## Calculated change in volume per atom and distance to the site's neighbours of point defects in crystals that contain arsenic

For each of 14 point defects in crystals that contain arsenic, the table shows the change in volume per atom and distance to the site's neighbours. These are calculated values (PBE, GPAW).

\begin{tabular}{lrrrr}
\hline
crystal & crystal structure & defect & change in volume (\%) & mean distance to neighbours (Å) \\
\hline
AlGaIn2As4 & Pmm2 & Sn-doped, cell of 32 atoms & 2.395 & 2.6979 \\
Ga3BiAs2 & Cm & Ge-doped, cell of 24 atoms & 1.048 & 2.6688 \\
Ta2AsP & Imm2 & 20\% Se & 1.035 & 2.6195 \\
InAs & Imm2 & Bi-doped, +3\% biaxial strain in the (110) plane, cell of 32 atoms & 0.975 & 2.9039 \\
AlGa2As3 & P3m1 & Cd-doped, cell of 36 atoms & 0.954 & 2.6159 \\
AlGa5As6 & P3m1 & Ge-doped, cell of 36 atoms & 0.953 & 2.5325 \\
AlGa4As5 & R3m & Cd-doped, cell of 40 atoms & 0.883 & 2.6040 \\
Ga3SbAs2 & P3m1 & Bi-doped, cell of 36 atoms & 0.669 & 2.7073 \\
AlInAs2 & P-4m2 & Ge-doped, +3\% biaxial strain in the (001) plane, cell of 32 atoms & 0.655 & 2.6090 \\
TaNbAsP & Cm & 16.7\% Si & 0.438 & 2.5775 \\
BAs & wurtzite & Se-doped, −2\% biaxial strain in the (0001) plane, cell of 36 atoms & -0.184 & 2.1063 \\
AlAs & I-4m2 & P-doped, +1.5\% biaxial strain in the (001) plane, cell of 54 atoms & -0.301 & 2.4314 \\
Ga4CdAs4Se & R3m & Zn-doped, cell of 30 atoms & -0.489 & 2.4787 \\
Al3AsP2 & Cm & 25\% S & -0.739 & 2.4417 \\
\hline
\end{tabular}

Of all entries, Bi-doped InAs has the largest distance to the site's neighbours (2.9039 Å) and Se-doped BAs the smallest distance to the site's neighbours (2.1063 Å). The change in volume per atom mostly goes up with the distance to the site's neighbours. Bi-doped Ga3SbAs2 and Ta2AsP with 20% Se go against this. Bi-doped Ga3SbAs2 has the larger distance to the site's neighbours (2.7073 Å against 2.6195 Å), yet its change in volume per atom is smaller (0.669 % against 1.035 %). Ge-doped AlInAs2 and Ge-doped AlGa5As6 break the pattern too. With 2.6090 Å, Ge-doped AlInAs2 has the larger distance to the site's neighbours of the two, while Ge-doped AlGa5As6 has 2.5325 Å. Even so, Ge-doped AlInAs2 has the smaller change in volume per atom: 0.655 %, compared with 0.953 % for Ge-doped AlGa5As6. The mean distance to the site's neighbours is 2.7369 Å among the 3 crystals that contain indium and 2.5258 Å among the others. Compare Sn-doped AlGaIn2As4 and Bi-doped Ga3SbAs2. Their distance to the site's neighbours is nearly equal, 2.6979 Å and 2.7073 Å, while their change in volume per atom clearly differs, 2.395 % and 0.669 %.